**Calculated degree of spin polarisation near the Fermi level and maximum atomic spin moment of elemental crystals**

For 6 elemental crystals, the degree of spin polarisation near the Fermi level and maximum atomic spin moment were computed with LDA (VWN), using FLEUR. The results are given in the table. All structures used here were first relaxed with PBEsol.

| crystal | structure | degree of spin polarisation (%) | max. spin moment of an atom (μB) |
|---|---|---|---|
| Ni | hcp | 83 | 0.6 |
| Mn | bcc | 22 | 0.4 |
| Pr | fcc | 70 | 1.6 |
| Er | fcc | 92 | 2.3 |
| Co | bcc | 81 | 1.7 |
| Ni | bcc | 45 | 0.5 |

The degree of spin polarisation near the Fermi level is highest for Er (92 %) and lowest for Mn (22 %). The maximum atomic spin moment and the degree of spin polarisation near the Fermi level tend to go together in this table: a larger maximum atomic spin moment usually comes with a higher degree of spin polarisation near the Fermi level. Compare Pr with Ni (hcp). Although Pr has the larger maximum atomic spin moment (1.6 μB versus 0.6 μB), its degree of spin polarisation near the Fermi level of 70 % is lower than the 83 % of Ni (hcp). Of the crystals in the table, 3 have the bcc structure. Their mean degree of spin polarisation near the Fermi level is 49 %, while the others average 82 %.